Calculations with PBEsol in SIESTA 5.4.2 gave the density of states near the Fermi level, mean nearest-neighbour distance and work function shown below for 10 films that contain indium.

\begin{tabular}{lrrrrr}
\hline
crystal & crystal structure & film & DOS within 0.2 eV of the Fermi level (states/eV per atom) & mean nearest-neighbour distance (Å) & work function (eV) \\
\hline
Cr2In(101) & I4/mmm & 8.6 Å & 0.76 & 2.372 & 3.50 \\
NbInNi2(110) & P4/mmm & 6.6 Å & 0.51 & 2.541 & 4.14 \\
ScInCu2(110) & Heusler & 6.7 Å & 0.64 & 2.722 & 3.94 \\
Ga4In2Cu3Au9(110) & – & 8 Å, Ga at the surface & 0.35 & 2.741 & 4.70 \\
LiIn2Ru(110) & Heusler & 9.1 Å & 0.47 & 2.753 & 4.03 \\
Al2In(10-10) & CdI2 type & 10.6 Å & 0.42 & 2.838 & 3.94 \\
La2InAu3(110) & – & 8 Å, In at the surface & 0.91 & 2.877 & 3.10 \\
InCd3(010) & Immm & 5.5 Å & 0.42 & 2.947 & 3.94 \\
Hf2In5(100) & P4/mbm & 5.1 Å & 0.76 & 3.028 & 4.03 \\
SrIn2(10-11) & P6\_3/mmc & 7.6 Å & 0.80 & 3.106 & 3.11 \\
\hline
\end{tabular}

The work function ranges from 3.10 eV for La2InAu3(110) to 4.70 eV for Ga4In2Cu3Au9(110). Most crystals with a higher density of states near the Fermi level show a smaller work function. One exception is NbInNi2(110) against Al2In(10-10): NbInNi2(110) has the higher density of states near the Fermi level (0.51 states/eV per atom against 0.42 states/eV per atom), yet its work function is larger (4.14 eV against 3.94 eV).